Calculated substitution energy and density of states near the Fermi level of antimony-doped crystals

The table below lists substitution energy and density of states near the Fermi level for 9 antimony-doped crystals, all calculated at the r2SCAN level with VASP.

| crystal | crystal structure | defect | substitution energy (eV) | DOS within 0.4 eV of the Fermi level (states/eV per atom) |
|---|---|---|---|---|
| Ru | hcp | Sb-doped, cell of 36 atoms | 0.888 | 0.821 |
| CoNi3Si2 | Pmc2_1 | Sb-doped, cell of 24 atoms | 2.203 | 0.480 |
| ZrNiP2 | P4/nmm | Sb-doped, cell of 32 atoms | 1.574 | 0.473 |
| Si7Ge | R-3m | Sb-doped, cell of 32 atoms | 0.297 | 0.422 |
| LiBi | P4/mmm | Sb-doped, cell of 32 atoms | -0.060 | 0.331 |
| YAl2Ge2 | P-3m1 | Sb-doped, cell of 30 atoms | 0.813 | 0.310 |
| Sn4As3 | R-3m | Sb-doped, cell of 28 atoms | 0.281 | 0.308 |
| Pt2SiGe | Pm | Sb-doped, cell of 32 atoms | 0.923 | 0.279 |
| Cu2GeSe3 | Imm2 | Sb-doped, cell of 30 atoms | 1.366 | 0.237 |

The highest density of states near the Fermi level in the table belongs to Sb-doped Ru, at 0.821 states/eV per atom, and the lowest to Sb-doped Cu2GeSe3, at 0.237 states/eV per atom. Here, substitution energy seems unrelated to density of states near the Fermi level. All defects considered here are neutral. Their energies refer to atoms exchanged with the pure elements.